Computed work function and net spin moment per atom of films that contain boron

All values in the table come from PBEsol calculations in VASP 6.6.1, and they cover the work function and net spin moment per atom of 12 films that contain boron.

| crystal | crystal structure | film | work function (eV) | net moment per atom (μB) |
|---|---|---|---|---|
| Fe2B(100) | I4/mcm | 7.5 Å | 3.76 | 1.265 |
| Fe2CoNiB2(110) | Fmm2 | 7.1 Å | 4.62 | 0.883 |
| Co10B3C2(101) | – | 8 Å, C at the surface | 4.63 | 0.649 |
| Fe2MoB4(001) | – | 12 Å, Fe at the surface | 4.71 | 0.314 |
| FeCoMoB4(001) | – | 12 Å, Fe at the surface | 4.71 | 0.200 |
| FeB(001) | Pnma | 5.9 Å | 4.83 | 0.862 |
| MnB(001) | Pnma | 6.1 Å | 4.87 | 0.780 |
| Mn5Fe3Os2B10(100) | – | 7 Å, Os at the surface | 5.08 | 0.761 |
| CrB2(10-11) | P6/mmm | 7.7 Å | 5.14 | 0.087 |
| FeNiB2(010) | P2_1/m | 7.5 Å | 5.17 | 0.065 |
| V2Cr3B10(11-20) | – | 7 Å, V at the surface | 5.32 | 0.063 |
| FeB4(001) | Pnnm | 9.0 Å | 5.42 | 0.064 |

In terms of work function, the range runs from 3.76 eV for Fe2B(100) up to 5.42 eV for FeB4(001). Where the net spin moment per atom is larger, the work function tends to be smaller. Compare FeB(001) with Co10B3C2(101). The net spin moment per atom of FeB(001) is larger (0.862 μB against 0.649 μB), and still its work function of 4.83 eV is larger than that of Co10B3C2(101), which is 4.63 eV.